Table of density and volume per atom for crystals with the cubic Laves structure

Here are 12 crystals with the cubic Laves structure with their density and volume per atom. The values come from LDA calculations run in CP2K 2026.2. LDA usually gives volumes slightly smaller than measured, so the densities come out slightly too high.

```
crystal,density (g/cm³),volume per atom (Å³)
ZrCo2,9.1,12.754
ZrMo2,9.0,17.491
ZrCd2,8.7,20.168
CsBi2,8.3,36.659
RbBi2,7.9,35.286
ZrZn2,7.9,15.602
ZrCr2,7.7,14.120
NaBi2,7.4,32.983
ScCd2,7.2,20.637
LaAl2,5.0,21.408
ScAl2,3.2,17.024
CaAl2,2.6,20.092
```

Within this table, knowing the volume per atom doesn't help much in guessing the density. Mean atomic mass in u, divided by volume per atom in Å³, times 1.6605, gives the density in g/cm³. A similar volume per atom doesn't mean a similar density. ZrCd2 has 20.168 Å³ and CaAl2 has 20.092 Å³, but their density comes out at 8.7 g/cm³ and 2.6 g/cm³.